## A table of substitution energy, maximum gap near the Fermi level and distance to the site's neighbours for point defects in crystals that contain hafnium

Here we have 10 point defects in crystals that contain hafnium, and for each one the table lists the substitution energy, maximum gap near the Fermi level and distance to the site's neighbours, all calculated with PBEsol in VASP.

| crystal | crystal structure | defect | substitution energy (eV) | max. gap near the Fermi level (eV) | mean distance to neighbours (Å) |
|---|---|---|---|---|---|
| ZrHfO4 | Pmn2_1 | Sc-doped, cell of 24 atoms | 2.44 | 3.8 | 2.108 |
| Zr3HfO8 | I-42m | Ti-doped, cell of 24 atoms | 1.47 | 3.4 | 1.880 |
| Ba2ZrHfO6 | P4/mmm | Sr-doped, cell of 30 atoms | 0.29 | 3.3 | 2.918 |
| SrHfC3N6 | R3 | Sc-doped, cell of 44 atoms | 1.56 | 3.1 | 2.266 |
| Sr2HfSnO6 | I4/m | Pb-doped, cell of 40 atoms | 3.01 | 2.9 | 2.132 |
| HfTiO4 | C2/m | Ta-doped, cell of 36 atoms | 2.25 | 2.7 | 1.980 |
| Hf3Si3N8 | C2 | Ge-doped, cell of 28 atoms | 1.71 | 1.7 | 1.938 |
| HfTi3O8 | C222 | N-doped, cell of 36 atoms | 5.07 | 1.1 | 2.049 |
| Hf2SN2 | P6_3/mmc | P-doped, cell of 30 atoms | 2.57 | 0.8 | 2.930 |
| Hf3N4 | I-43d | Ge-doped, cell of 28 atoms | 7.07 | 0.3 | 2.513 |

Broadly, crystals with a higher substitution energy have a smaller maximum gap near the Fermi level, though not every pair follows this. One exception is Sc-doped ZrHfO4 against Sc-doped SrHfC3N6: Sc-doped ZrHfO4 has the higher substitution energy (2.44 eV against 1.56 eV), yet its maximum gap near the Fermi level is larger, 3.8 eV against 3.1 eV. Look also at Pb-doped Sr2HfSnO6 and Ge-doped Hf3Si3N8. With 3.01 eV against 1.71 eV, Pb-doped Sr2HfSnO6 has the higher substitution energy, but its maximum gap near the Fermi level of 2.9 eV is larger than the 1.7 eV of Ge-doped Hf3Si3N8, so this pair breaks the tendency as well. Averaging the maximum gap near the Fermi level over the 3 crystals that contain zirconium gives 3.5 eV. Over the others it gives 1.8 eV. Here we treat the defects as neutral, and the energies assume atoms are exchanged with the pure elements.